## Computed maximum atomic spin moment, volume per atom and formation energy for crystals of three elements

We used VASP with PBE+U to calculate the maximum atomic spin moment, volume per atom and formation energy of 9 crystals of three elements. The table shows the values. The column for mean atomic mass is derived from the formula alone.

\begin{tabular}{lrrrr}
\hline
crystal & max. spin moment of an atom (μB) & volume per atom (Å³) & formation energy (eV/atom) & mean atomic mass (u) \\
\hline
Mn3P2O10 (P2\_1/c) & 3.97 & 11.8 & -2.265 & 26 \\
Eu4HfAl15 (R-3m) & 6.67 & 20.1 & -0.181 & 60 \\
Gd2Ni3Si5 (Ibam) & 6.90 & 15.3 & -0.772 & 63 \\
Gd3TaO7 (C222\_1) & 6.84 & 14.2 & -3.794 & 70 \\
GdNi9Sn2 (P4/mbm) & 6.90 & 13.7 & -0.232 & 77 \\
EuIr2P2 (P3\_221) & 6.70 & 18.7 & -0.931 & 120 \\
EuInPd (Pnma) & 6.74 & 24.9 & -0.677 & 124 \\
Gd2Zn3Au6 (R-3c) & 6.95 & 19.9 & -0.542 & 154 \\
GdGaBi2 (I-42d) & 6.93 & 28.6 & -0.443 & 161 \\
\hline
\end{tabular}

There is a tendency for the maximum atomic spin moment to increase with the mean atomic mass. An exception is EuIr2P2. Its mean atomic mass is higher than that of Gd2Ni3Si5 (120 u against 63 u), but its maximum atomic spin moment is smaller: 6.70 μB against 6.90 μB. Of all entries, Gd2Zn3Au6 has the largest maximum atomic spin moment (6.95 μB). Mn3P2O10 has the smallest (3.97 μB).